Crystals that contain tungsten and their volume per atom and density

Here are 7 crystals that contain tungsten. The columns show volume per atom and density. These are calculated values. The method is PBEsol, and the program is VASP 6.6.1. One column is not computed: the mean atomic mass. It is taken from the formula.

| crystal | structure | mean atomic mass (u) | volume per atom (Å³) | density (g/cm³) |
|---|---|---|---|---|
| ZrAl6W | C2/m | 54.6 | 15.9 | 5.7 |
| W2Ge3C5 | I-4m2 | 64.6 | 12.3 | 8.7 |
| WMo3N4 | Pmm2 | 66.0 | 10.0 | 11.0 |
| TiW2Si5Ge | I4mm | 69.8 | 13.8 | 8.4 |
| ZrWN2 | P-3m1 | 75.8 | 10.9 | 11.6 |
| TaW3C4 | Pm-3m | 97.6 | 10.4 | 15.5 |
| Re2W | P-3m1 | 185.4 | 15.0 | 20.5 |

Among these crystals, Re2W has the highest density. ZrAl6W has the lowest one. The mean atomic mass and the density tend to rise together. A higher mean atomic mass usually comes with a higher density. Some crystals may not follow. Not every pair fits. TiW2Si5Ge has the higher mean atomic mass, 69.8 u compared with 64.6 u for W2Ge3C5. Its density, 8.4 g/cm³, is lower than the 8.7 g/cm³ of W2Ge3C5. The atoms of TiW2Si5Ge are heavier than those of W2Ge3C5. Still, TiW2Si5Ge is less dense. Its volume per atom is 13.8 Å³. For W2Ge3C5 it is 12.3 Å³. Density is mean atomic mass divided by volume per atom. So this difference in volume explains the result.